Calculations with r2SCAN in VASP 6.6.1 were carried out for 12 crystals that contain rhenium. The table gives the resulting band gap and maximum atomic spin moment. All calculations were performed on structures that had been relaxed beforehand with PBE.

\begin{tabular}{lrrr}
\hline
crystal & structure & band gap (eV) & max. spin moment of an atom (μB) \\
\hline
TaReSb2O8 & I-4 & 0.00 & 0.12 \\
BaSrMgReO6 & F-43m & 0.00 & 0.82 \\
CoRe2Si & F-43m & 0.00 & 1.71 \\
K2ReCl6 & Fm-3m & 1.78 & 2.50 \\
K2ReICl5 & I4mm & 1.70 & 2.51 \\
K2ReBr3Cl3 & R3m & 1.74 & 2.51 \\
Fe8ReW3 & P3m1 & 0.00 & 2.52 \\
K2ReI3Cl3 & Fmm2 & 1.47 & 2.52 \\
K2ReI4Cl2 & I4/mmm & 1.31 & 2.53 \\
K2ReI6 & Fm-3m & 1.32 & 2.53 \\
FePt2Re & Pmmm & 0.00 & 3.15 \\
K2ReCl2F4 & P4/mmm & 0.00 & 3.19 \\
\hline
\end{tabular}

The maximum atomic spin moment ranges from 0.12 μB for TaReSb2O8 to 3.19 μB for K2ReCl2F4. No clear relation between the band gap and the maximum atomic spin moment can be seen in this table. Calculations of this kind do not establish whether all of these crystals can be synthesised, and some of them exist only on paper.